### Transverse speed of sound, bulk modulus, static permittivity and refractive index of crystals of space group R-3

This table holds transverse speed of sound, bulk modulus, static permittivity and refractive index for 13 crystals of space group R-3. The values come from PBEsol calculations in VASP 6.6.1.

| crystal | transverse speed of sound (km/s) | bulk modulus (GPa) | static relative permittivity | long-wavelength refractive index |
|---|---|---|---|---|
| CsNbF6 | 1.3 | 10.1 | 6 | 1.5 |
| CaMgGe2O6 | 3.9 | 113.1 | 9 | 1.8 |
| Mg6TeSO12 | 4.3 | 139.0 | 10 | 1.8 |
| CaSnB2O6 | 3.8 | 124.1 | 9 | 1.8 |
| MgHfB2O6 | 3.9 | 148.0 | 12 | 1.9 |
| AlInB2O6 | 4.6 | 189.7 | 9 | 1.9 |
| MgGeO3 | 4.5 | 177.8 | 11 | 1.9 |
| AlInO3 | 3.9 | 198.6 | 12 | 2.0 |
| LiTaO3 | 2.3 | 90.0 | 20 | 2.1 |
| ZnGeO3 | 3.0 | 185.6 | 15 | 2.1 |
| MgTiO3 | 4.8 | 175.2 | 19 | 2.2 |
| La2SnPbO6 | 2.4 | 93.4 | 26 | 2.3 |
| ScGaBi2O6 | 2.8 | 114.9 | 56 | 2.5 |

As a rule, a higher bulk modulus goes with a higher transverse speed of sound in this table. AlInO3 runs against this: its bulk modulus is higher than that of MgTiO3 (198.6 GPa against 175.2 GPa), but its transverse speed of sound is lower (3.9 km/s against 4.8 km/s). Likewise, ZnGeO3 has a higher bulk modulus than Mg6TeSO12 (185.6 GPa against 139.0 GPa), while its transverse speed of sound is lower: 3.0 km/s against 4.3 km/s. The bulk modulus ranges from 10.1 GPa for CsNbF6 to 198.6 GPa for AlInO3.